Effective hole mass, density and effective electron mass of crystals that contain oxygen

I used VASP with r2SCAN to calculate the effective hole mass, density and effective electron mass of 15 crystals that contain oxygen, and the table lists the results.

| crystal | structure | hole mass (mₑ) | density (g/cm³) | electron mass (mₑ) |
|---|---|---|---|---|
| Li3BrO | Pm-3m | 1.099 | 3.13 | 0.40 |
| KGaSiO4 | P6_3 | 2.561 | 3.21 | 0.48 |
| CrMoO6 | Amm2 | 1.528 | 3.57 | 0.96 |
| Na2TeO3 | P-3 | 2.892 | 4.09 | 1.09 |
| Ti3GeO8 | Pmmm | 1.933 | 4.67 | 0.68 |
| Y2HfO5 | Cmcm | 1.682 | 5.87 | 0.53 |
| ZrGe3O8 | C2/m | 1.550 | 5.93 | 0.33 |
| AlInCdO4 | R3m | 2.787 | 6.14 | 0.26 |
| Sr3HfSnO7 | I4mm | 1.380 | 6.43 | 0.45 |
| NbVAg2O6 | Fm-3m | 1.576 | 6.60 | 0.36 |
| HgGeH2O4 | Pmc2_1 | 1.789 | 7.18 | 0.25 |
| Sr2Hf2TeO5 | I422 | 0.384 | 7.37 | 0.64 |
| La4Hf3TiO14 | R-3m | 0.709 | 7.46 | 2.44 |
| Hf2Sb2O7 | Fd-3m | 1.777 | 8.09 | 0.49 |
| TaAgO3 | cubic perovskite | 1.614 | 8.99 | 0.36 |

In this table, the density and the effective hole mass show no clear relation to each other. Among these crystals, the effective hole mass reaches its maximum of 2.892 mₑ for Na2TeO3 and its minimum of 0.384 mₑ for Sr2Hf2TeO5. Taking the 5 crystals that contain hafnium as a group, I obtain a mean effective hole mass of 1.186 mₑ, against 1.933 mₑ for all other entries. Whether each of these crystals can actually be made is not shown by such calculations. Some are known only on paper.